**Table of films that contain oxygen with their ionisation energy, electron affinity and minimum direct gap**

Each row of the table belongs to one of 7 films that contain oxygen and shows its ionisation energy, electron affinity and minimum direct gap, as Quantum ESPRESSO calculates them with PBEsol. r2SCAN provides the relaxed crystal structures that these calculations start from.

```
crystal       crystal structure    film  ionisation energy (eV)  electron affinity (eV)  minimum direct gap (eV)
HfSiO4(010)                Cmmm  13.1 Å                     7.2                     5.5                    1.699
NaNO2(110)                 Imm2  15.2 Å                     5.7                     3.3                    2.393
SiO2(110)                C222_1   8.8 Å                     7.0                     4.3                    2.791
TiO2(010)                  Pbcn   5.6 Å                     7.4                     4.6                    2.810
Li2O(111)          antifluorite   7.9 Å                     4.0                     0.9                    3.026
NaCNO(11-20)                R3m   8.6 Å                     6.1                     1.6                    4.535
Al2O3(100)                 C2/m  17.4 Å                     6.8                     2.4                    4.611
```

As a rule, the electron affinity is smaller where the minimum direct gap is larger. TiO2(010) runs against this tendency: its minimum direct gap is larger than that of NaNO2(110) (2.810 eV against 2.393 eV), yet its electron affinity is larger (4.6 eV against 3.3 eV). The smallest minimum direct gap belongs to HfSiO4(010) (1.699 eV), the largest minimum direct gap to Al2O3(100) (4.611 eV).